This page collects the band gap and effective hole mass of 8 crystals that contain oxygen, as calculated with vdW-DF-C09 in SIESTA 5.4.2. The crystal structures were relaxed beforehand with PBE.

```
crystal     structure  band gap (eV)  hole mass (mₑ)
La3BiCl4O4       I4mm           3.84            2.18
HfTiO4         Pmn2_1           2.06            1.96
KLiNb2O6           R3           2.52            1.65
SiGeSn2O8        Pmmm           0.67            1.62
Ba2CaTi3O9     P4/mmm           1.73            1.58
TiO2             Pbca           2.31            1.48
MgZn2O3          P3m1           1.30            0.81
Ba2TlReO6       Fm-3m           0.34            0.34
```

A larger effective hole mass tends to go with a larger band gap, although not in every case. One exception is SiGeSn2O8 against TiO2: SiGeSn2O8 has the larger effective hole mass (1.62 mₑ against 1.48 mₑ), yet its band gap is smaller, at 0.67 eV compared with 2.31 eV.

The effective hole mass ranges from 0.34 mₑ for Ba2TlReO6 up to 2.18 mₑ for La3BiCl4O4. The effective hole mass of KLiNb2O6 and of SiGeSn2O8 is nearly identical, at 1.65 mₑ and 1.62 mₑ, yet the band gap is 2.52 eV for KLiNb2O6 and 0.67 eV for SiGeSn2O8.

It should be kept in mind that this sort of calculation does not establish whether the crystals can be made, and some are purely hypothetical.